We collect here the maximum gap near the Fermi level and maximum atomic spin moment of 9 point defects in crystals that contain zirconium. r2SCAN calculations in the unnamed code provide every value.

| crystal | crystal structure | defect | max. gap near the Fermi level (eV) | max. spin moment of an atom (μB) |
|---|---|---|---|---|
| ZrSiO4 | I4_1/a | In-doped, cell of 60 atoms | 4.655 | 0.08 |
| Sr2ZrTiO6 | I4/m | Sr vacancy, cell of 39 atoms | 3.041 | 0.11 |
| Zr2HfTiO8 | C222 | Y-doped, cell of 36 atoms | 2.800 | 0.59 |
| BaZr2SnO6 | Pmm2 | Au-doped, cell of 40 atoms | 2.139 | 0.22 |
| Zr3HfO8 | Pmm2 | V-doped, cell of 24 atoms | 1.868 | 0.76 |
| ZrTi2Pb3O9 | Cmm2 | Sb-doped, cell of 30 atoms | 1.765 | 0.11 |
| ZrHfSi2O8 | Cm | 25% V | 1.515 | 0.71 |
| Zr3Hf3N4O6 | Cm | 16.7% V | 0.917 | 0.84 |
| ZrSe2 | P2_1/c | 25% Nb | 0.204 | 0.65 |

On the whole, the maximum atomic spin moment falls as the maximum gap near the Fermi level rises: where the maximum gap near the Fermi level is larger, the maximum atomic spin moment is mostly smaller. Compare Y-doped Zr2HfTiO8 with Sb-doped ZrTi2Pb3O9: the maximum gap near the Fermi level of Y-doped Zr2HfTiO8, 2.800 eV, exceeds that of Sb-doped ZrTi2Pb3O9, 1.765 eV, yet the maximum atomic spin moment of Y-doped Zr2HfTiO8, 0.59 μB, is larger than the 0.11 μB of Sb-doped ZrTi2Pb3O9.

A further exception involves V-doped Zr3HfO8 and ZrSe2 with 25% Nb. The maximum gap near the Fermi level of V-doped Zr3HfO8 is larger than that of ZrSe2 with 25% Nb (1.868 eV versus 0.204 eV), but the maximum atomic spin moment of V-doped Zr3HfO8, at 0.76 μB, is larger than the 0.65 μB of ZrSe2 with 25% Nb. The 4 crystals that contain hafnium have a mean maximum atomic spin moment of 0.72 μB, the others one of 0.23 μB. In-doped ZrSiO4 has the smallest maximum atomic spin moment of the set and Zr3Hf3N4O6 with 16.7% V the largest, with 0.08 μB and 0.84 μB.